The band gap and mean nearest-neighbour distance given below for 9 crystals that contain magnesium were obtained from PBE+SOC calculations performed with SIESTA 5.4.2. We note that the mean atomic mass follows from the composition and was not computed.

| crystal | mean atomic mass (u) | band gap (eV) | mean nearest-neighbour distance (Å) |
|---|---|---|---|
| Mg2Pb (antifluorite) | 85.27 | 0.000 | 3.005 |
| MgTe (zinc blende) | 75.95 | 2.136 | 2.834 |
| CaMgAsI (Pmm2) | 66.55 | 1.134 | 2.772 |
| MgAg (CsCl type) | 66.09 | 0.000 | 2.896 |
| MgZn2CdS4 (Pm) | 49.46 | 1.879 | 2.411 |
| CaMgAsCl (Pmm2) | 43.69 | 0.000 | 2.685 |
| MgS (zinc blende) | 28.18 | 3.304 | 2.485 |
| NaLiMg2Pd2H6 (P-3m1) | 24.79 | 0.000 | 1.865 |
| MgO (rock salt) | 20.15 | 4.212 | 2.141 |

The values of mean nearest-neighbour distance span the interval between 1.865 Å, for NaLiMg2Pd2H6, and 3.005 Å, for Mg2Pb. In most cases, a crystal whose mean atomic mass is higher also has a mean nearest-neighbour distance that is larger. The trend does not hold for MgTe and MgAg. The mean atomic mass is higher for MgTe (75.95 u) than for MgAg (66.09 u), but the mean nearest-neighbour distance of MgTe, 2.834 Å, is smaller than the 2.896 Å of MgAg.